**Density of states near the Fermi level, net spin moment per atom and work function of films that contain iron**

Here we compare 7 films that contain iron by their density of states near the Fermi level, net spin moment per atom and work function. Every value comes from an RPBE calculation in VASP. Before these calculations, PBEsol relaxes the crystal structures.

| crystal | crystal structure | film | DOS within 0.2 eV of the Fermi level (states/eV per atom) | net moment per atom (μB) | work function (eV) |
|---|---|---|---|---|---|
| InFeCo2(110) | Heusler | 8.3 Å | 0.85 | 1.3 | 4.3 |
| FeCo2Ni2(100) | C2/m | 14.2 Å | 1.12 | 1.5 | 4.4 |
| FeNi(110) | P4/mmm | 8.7 Å | 0.84 | 1.7 | 4.4 |
| Mn2FeCuPd2Si2(110) | – | 8 Å, Cu at the surface | 0.48 | 1.1 | 4.4 |
| MnFePdSi(110) | – | 8 Å, Fe at the surface | 0.64 | 1.2 | 4.5 |
| MnFe2Co(110) | P4mm | 7.9 Å | 1.16 | 2.1 | 4.6 |
| FeCo(111) | – | 8 Å, Fe at the surface | 1.24 | 2.1 | 4.9 |

Crystals with a larger net spin moment per atom mostly have a higher density of states near the Fermi level as well. The trend does not hold for FeNi(110) and InFeCo2(110). The net spin moment per atom of FeNi(110) (1.7 μB) exceeds that of InFeCo2(110) (1.3 μB), while the density of states near the Fermi level of FeNi(110) (0.84 states/eV per atom) is lower than the 0.85 states/eV per atom of InFeCo2(110). Among the crystals, 4 contain cobalt. Their mean net spin moment per atom is 1.8 μB, against 1.3 μB for all the others.